The following table gives calculated values for 10 crystals of three elements: the mean nearest-neighbour distance and density, obtained with PBEsol in GPAW 26.7.0.

| crystal | structure | mean nearest-neighbour distance (Å) | density (g/cm³) |
|---|---|---|---|
| Pt8Si5Ge3 | Pm | 2.4454 | 12.9 |
| LiInTe2 | I4/mcm | 2.9524 | 5.6 |
| ZrZnO3 | I4/mcm | 2.0914 | 5.6 |
| SiGe4Sn3 | P3m1 | 2.5254 | 5.3 |
| Cs2PdF4 | I4/mmm | 2.3737 | 5.4 |
| YTaW4 | F-43m | 2.8339 | 15.3 |
| ZnRu2Sn | P4/mmm | 2.6539 | 10.9 |
| LaNbS4 | I4_1/a | 2.3907 | 4.1 |
| InTlN2 | Cm | 2.1726 | 8.8 |
| CdSnSe2 | R3m | 2.6851 | 5.1 |

Sorting the crystals by density leaves the mean nearest-neighbour distance without any clear order, so the two appear unrelated in this set. With 15.3 g/cm³, the density of YTaW4 is the highest in the table. The density of LaNbS4, 4.1 g/cm³, is the lowest.